# Minimum direct gap and volume per atom across crystals of space group P-3m1

Below are 10 crystals of space group P-3m1. For each one, the table shows the minimum direct gap and volume per atom that come out of our revPBE calculations in GPAW 26.7.0.

\begin{tabular}{lrr}
\hline
crystal & minimum direct gap (eV) & volume per atom (Å³) \\
\hline
MgAl2C2 & 3.0 & 11.8 \\
MgBe2P2 & 2.8 & 14.6 \\
MgBe2As2 & 2.3 & 16.5 \\
ScAlCu2O4 & 2.2 & 12.0 \\
Ba2NaLiPd2H6 & 1.7 & 16.2 \\
AlInCu2O4 & 1.2 & 12.5 \\
Si3Ge & 0.6 & 21.6 \\
Mg3SO2 & 0.6 & 12.5 \\
CaCd2As2 & 0.2 & 25.5 \\
BaCd2As2 & 0.2 & 29.1 \\
\hline
\end{tabular}

Among these crystals, 4 contain magnesium. Their minimum direct gap averages 2.2 eV, compared with 1.0 eV for the others. Volume per atom and minimum direct gap tend to pull in opposite directions here: a larger volume per atom usually comes with a smaller minimum direct gap. MgBe2As2 breaks this: its volume per atom is 16.5 Å³ against 12.5 Å³ for Mg3SO2, so it has the larger volume per atom, yet its minimum direct gap of 2.3 eV is larger than the 0.6 eV of Mg3SO2.